Distance to the site's neighbours and change in volume per atom of point defects in crystals that contain nitrogen

We ran PBE calculations in VASP 6.6.1 on 10 point defects in crystals that contain nitrogen, and what you see in the table are the resulting distance to the site's neighbours and change in volume per atom.

\begin{tabular}{lrrrr}
\hline
crystal & crystal structure & defect & mean distance to neighbours (Å) & change in volume (\%) \\
\hline
P3N5 & Imm2 & 8.33\% Si & 1.7081 & 0.82 \\
SiGe5N8 & Pm & 6.25\% O & 1.9135 & 1.83 \\
Zr3Si3N8 & R3 & O-doped, cell of 28 atoms & 2.0076 & -0.11 \\
B2PN & P-4m2 & Se-doped, cell of 32 atoms & 2.0089 & 1.43 \\
Ga3AlN4 & Pm & 25\% C & 2.0168 & 3.53 \\
VN & WC type & 25\% C & 2.0736 & 1.76 \\
Sc3InN4 & I4/mmm & Ti-doped, cell of 32 atoms & 2.1720 & -1.19 \\
In2AsN & P3m1 & 25\% Cd & 2.2339 & -2.83 \\
InN & rock salt & C-doped, cell of 32 atoms & 2.3533 & 0.59 \\
WMoN2 & Pmm2 & 12.5\% Sb & 2.4061 & 3.49 \\
\hline
\end{tabular}

For distance to the site's neighbours, the two ends are WMoN2 with 12.5% Sb at 2.4061 Å and P3N5 with 8.33% Si at 1.7081 Å. If you try to match distance to the site's neighbours against change in volume per atom, nothing systematic comes out here. Averaged over the 3 crystals that contain indium, the distance to the site's neighbours is 2.2531 Å, while the others come to 2.0192 Å. If you look at O-doped Zr3Si3N8 and Ga3AlN4 with 25% C, the distance to the site's neighbours is close, 2.0076 Å versus 2.0168 Å, but the change in volume per atom is −0.11 % versus 3.53 %, which is a clear difference.